### Films with (110) faces that contain tellurium: electron affinity, surface energy and minimum direct gap

The following table contains calculated values of electron affinity, surface energy and minimum direct gap for 11 films with (110) faces that contain tellurium. The calculations were carried out in GPAW with PBEsol.

```
crystal        crystal structure    film  electron affinity (eV)  surface energy (J/m²)  minimum direct gap (eV)
ScCoTe(110)         half-Heusler   4.2 Å                     3.3                  1.341                     0.21
GeSnTeSe(110)               P4mm   8.9 Å                     4.0                  0.263                     0.45
Pb2TeS(110)               P4/mmm  12.6 Å                     4.0                  0.127                     0.47
In2TeS(110)               Pmn2_1   7.8 Å                     4.7                  0.244                     0.76
Pb3TeSe2(110)               P2/m   7.6 Å                     4.2                  0.409                     0.80
InCuTe2(110)               I-42d   8.7 Å                     3.9                  0.373                     0.80
Pb3Te2Se(110)             I4/mmm   6.3 Å                     3.5                  0.174                     0.94
SrTe(110)              rock salt   7.0 Å                     2.8                  0.684                     0.98
CaTe(110)              rock salt  20.0 Å                     3.1                  0.687                     1.26
BaTe(110)              rock salt  14.8 Å                     2.7                  0.557                     1.36
ZnCdTe2(110)               I-42d   4.4 Å                     3.2                  0.260                     2.18
```

- The electron affinity ranges from 2.7 eV for BaTe(110) to 4.7 eV for In2TeS(110).
- A larger minimum direct gap mostly goes with a smaller electron affinity in this table, but not in every case.
- The trend does not hold everywhere. Compared with ScCoTe(110), Pb3TeSe2(110) has a larger minimum direct gap (0.80 eV against 0.21 eV), but its electron affinity is larger (4.2 eV against 3.3 eV).